## Results for crystals that contain magnesium: transverse speed of sound, linear thermal expansion coefficient at 300 K, density and entropy at 298 K

For 16 crystals that contain magnesium, the table shows the transverse speed of sound, linear thermal expansion coefficient at 300 K, density and entropy at 298 K. These were obtained from LDA calculations in VASP 6.6.1.

| crystal | structure | transverse speed of sound (km/s) | linear thermal expansion at 300 K (×10⁻⁶/K) | density (g/cm³) | entropy at 298 K (J/(K·mol of atoms)) |
|---|---|---|---|---|---|
| MgHg | CsCl type | 1.3 | 24.14 | 9.5 | 44.7 |
| MgPtSb | half-Heusler | 2.0 | 10.82 | 9.3 | 35.8 |
| MgTl | CsCl type | 0.8 | 28.05 | 8.3 | 48.1 |
| MgRh | CsCl type | 3.0 | 11.27 | 7.4 | 29.2 |
| MgAg | CsCl type | 2.3 | 19.19 | 6.5 | 36.9 |
| MgNiSb | half-Heusler | 2.9 | 12.51 | 6.4 | 31.1 |
| MgZnTe2 | P-4m2 | 1.9 | 5.53 | 4.8 | 39.4 |
| MgTiB4 | Pmmm | 7.4 | 6.01 | 3.7 | 10.1 |
| Mg8SiGe3 | Pm-3m | 3.9 | 14.53 | 2.9 | 28.2 |
| MgO | zinc blende | 4.1 | 4.64 | 2.9 | 14.5 |
| MgS | rock salt | 4.6 | 14.21 | 2.8 | 24.7 |
| MgB2 | P6/mmm | 6.9 | 8.00 | 2.8 | 11.1 |
| Mg4SiGe | P4/mmm | 4.1 | 14.19 | 2.7 | 27.2 |
| LiMgN | half-Heusler | 6.0 | 12.06 | 2.5 | 13.1 |
| Mg8Si3Ge | Pm-3m | 4.4 | 13.94 | 2.4 | 26.2 |
| Mg2Si | antifluorite | 4.8 | 13.59 | 2.1 | 25.2 |

Crystals with a higher entropy at 298 K mostly have a lower transverse speed of sound. There are exceptions. Mg2Si and MgO go against this tendency. The entropy at 298 K of Mg2Si is higher, 25.2 J/(K·mol of atoms) against 14.5 J/(K·mol of atoms). Yet its transverse speed of sound is higher, 4.8 km/s against 4.1 km/s. Of all crystals in the table, MgTiB4 has the highest transverse speed of sound, at 7.4 km/s. The lowest transverse speed of sound belongs to MgTl, at 0.8 km/s.